Calculations with PBEsol in Quantum ESPRESSO gave the change in volume per atom, density of states near the Fermi level and distance to the site's neighbours shown here. The table contains 13 point defects in crystals that contain silicon.

| crystal | crystal structure | defect | change in volume (%) | DOS within 0.4 eV of the Fermi level (states/eV per atom) | mean distance to neighbours (Å) |
|---|---|---|---|---|---|
| CoNiSi | half-Heusler | Fe-doped, cell of 24 atoms | 0.0 | 1.16 | 2.28 |
| V2SiC | R-3m | 14.3% N | -0.1 | 0.89 | 1.97 |
| Ni6SiGe | P4/mmm | 16.7% Al | 4.5 | 0.62 | 2.48 |
| LaRu2Si2 | I4/mmm | 25% Sb | 5.7 | 0.48 | 2.57 |
| NbSiC2 | P3m1 | 25% N | -2.4 | 0.39 | 2.02 |
| Ni2RuSi6 | P-3m1 | 25% Fe | -0.7 | 0.37 | 2.31 |
| CoNi2PtSi4 | P2_1/m | 12.5% Zn | 0.5 | 0.32 | 2.53 |
| AlIr2Si2 | P-3m1 | 25% Cu | -0.5 | 0.29 | 2.53 |
| NiSi2 | fluorite | Pt-doped, cell of 24 atoms | 2.9 | 0.29 | 2.45 |
| CoSi2 | fluorite | Au-doped, cell of 24 atoms | 4.1 | 0.28 | 2.50 |
| SiGeSn2 | R3m | 25% Sb | 3.8 | 0.26 | 2.76 |
| Pd2Si | P-62m | 11.1% Ga | 0.7 | 0.26 | 2.52 |
| WSiGe | I4mm | 11.1% Ta | 0.7 | 0.23 | 2.67 |

Crystals with a higher density of states near the Fermi level mostly have a smaller distance to the site's neighbours. This is a tendency, and exceptions occur. LaRu2Si2 with 25% Sb and Pt-doped NiSi2 form an exception. The density of states near the Fermi level of LaRu2Si2 with 25% Sb is 0.48 states/eV per atom, against 0.29 states/eV per atom for Pt-doped NiSi2. The distance to the site's neighbours of LaRu2Si2 with 25% Sb is 2.57 Å, which is larger than the 2.45 Å of Pt-doped NiSi2.